The following table presents the densities of states near the Fermi level of 9 crystals of space group P3m1 that contain selenium, as calculated with LDA using GPAW 26.7.0. The atomic positions and cell shapes were taken from earlier relaxations carried out with PBE+D3(BJ). Unlike the other quantities, the mean atomic mass is determined by the formula alone and was not calculated.

| crystal | mean atomic mass (u) | DOS within 0.2 eV of the Fermi level (states/eV per atom) |
|---|---|---|
| TiSeS | 53 | 0.26 |
| NbSeS | 68 | 0.58 |
| VReSe2S2 | 77 | 0.86 |
| Sn2Se3S | 84 | 0.43 |
| NbMoTe2Se2 | 100 | 0.58 |
| Ga2Hg2Se3S | 101 | 0.42 |
| TiPd2Te4Se2 | 103 | 0.53 |
| HgSnSe3 | 111 | 0.53 |
| Pt3TeSe5 | 123 | 0.30 |

The highest density of states near the Fermi level in the table belongs to VReSe2S2, with 0.86 states/eV per atom. The lowest density of states near the Fermi level is that of TiSeS, with 0.26 states/eV per atom. The values given here reveal no systematic dependence of the density of states near the Fermi level on the mean atomic mass.